Computed density, band gap and volume per atom for crystals of space group R3

The table below lists the density, band gap and volume per atom of 11 crystals of space group R3, all calculated with PBE in VASP.

| crystal | density (g/cm³) | band gap (eV) | volume per atom (Å³) |
|---|---|---|---|
| NiRu3Si4 | 7.68 | 0.00 | 12.825 |
| Mn2InBiO6 | 7.28 | 0.00 | 12.081 |
| NaLiTa2S6 | 4.70 | 1.03 | 20.632 |
| Co3PtSi3Ge | 9.00 | 0.00 | 12.198 |
| CoNi3Sn4 | 8.99 | 0.00 | 16.395 |
| Mg2SiSnO6 | 4.70 | 3.38 | 10.290 |
| PdPt3Bi7Sb | 12.04 | 0.00 | 26.160 |
| Ta3Co3RuGe | 12.60 | 0.00 | 14.717 |
| Cu5AuCl6 | 4.81 | 0.25 | 20.923 |
| TiMn3O6 | 4.87 | 0.44 | 10.527 |
| MgTi2ZnO6 | 4.41 | 3.22 | 10.596 |

The band gap and the density mostly pull in opposite directions here: a larger band gap usually comes with a lower density. Not all crystals follow this pattern. The band gap is larger for Mg2SiSnO6 (3.38 eV) than for MgTi2ZnO6 (3.22 eV), whereas the density of Mg2SiSnO6 (4.70 g/cm³) is higher than that of MgTi2ZnO6 (4.41 g/cm³). Taking the 3 crystals that contain cobalt on their own, their density averages 10.20 g/cm³. For the remaining crystals the mean is 6.31 g/cm³. The density ranges from 4.41 g/cm³ for MgTi2ZnO6 up to 12.60 g/cm³ for Ta3Co3RuGe.

Keep in mind that PBE typically overestimates volumes a little, so the densities come out slightly low.